The table lists 17 point defects in crystals that contain phosphorus with their distance to the site's neighbours and maximum gap near the Fermi level. We calculated these values with PBEsol, using the unnamed plane-wave code.

| crystal | crystal structure | defect | mean distance to neighbours (Å) | max. gap near the Fermi level (eV) |
|---|---|---|---|---|
| Cs4CdAsP | R3m | Bi-doped, cell of 28 atoms | 2.6393 | 0.31 |
| CdGeP2 | I-42d | Br-doped, cell of 32 atoms | 2.7755 | 0.37 |
| Ga5As4P | Imm2 | Se-doped, cell of 30 atoms | 2.5536 | 0.43 |
| Al3Sb2P | Imm2 | Sn-doped, cell of 30 atoms | 2.7594 | 0.43 |
| Al2Ga2As3P | P-4m2 | Pb-doped, +0.5% biaxial strain in the (001) plane, cell of 32 atoms | 2.7252 | 0.52 |
| Al2Ga4P5N | C2 | 12.5% Ge | 2.2912 | 0.57 |
| ZnSnP2 | I-42d | Pb-doped, cell of 40 atoms | 2.5980 | 0.65 |
| SrCd2AsP | P4mm | 8.33% Ag | 2.8487 | 0.67 |
| BaLiP | P-62m | Ge-doped, cell of 27 atoms | 3.0179 | 0.73 |
| AlGaInP3 | P3m1 | Cd-doped, +1% biaxial strain in the (0001) plane, cell of 24 atoms | 2.5058 | 0.83 |
| AlGaIn2P4 | Cm | 6.25% C | 2.0782 | 1.03 |
| AlIn3P4 | P-42m | Cd-doped, −2.4% biaxial strain in the (001) plane, cell of 32 atoms | 2.5114 | 1.05 |
| Ag5PS4Cl2 | Amm2 | Si-doped, cell of 48 atoms | 2.1401 | 1.28 |
| GaP | zinc blende | B-doped, cell of 54 atoms | 2.0680 | 1.34 |
| Al4CdP4Se | R3m | S-doped, cell of 40 atoms | 2.4667 | 1.47 |
| MgPSe3 | – | 7.14% Si, sheet | 2.2498 | 2.00 |
| AlPO4 | I-4 | Ga-doped, cell of 30 atoms | 1.8215 | 5.48 |

Among these crystals, the distance to the site's neighbours is largest for Ge-doped BaLiP (3.0179 Å). It is smallest for Ga-doped AlPO4 (1.8215 Å). We observe an inverse trend between the distance to the site's neighbours and the maximum gap near the Fermi level. Exceptions may occur.

Ge-doped BaLiP and Se-doped Ga5As4P form an exception. Ge-doped BaLiP leads in distance to the site's neighbours, with 3.0179 Å against 2.5536 Å. Its maximum gap near the Fermi level is larger nonetheless, with 0.73 eV against 0.43 eV. The mean distance to the site's neighbours is 2.6917 Å over the 4 crystals that contain arsenic. It is 2.4064 Å over the remaining crystals.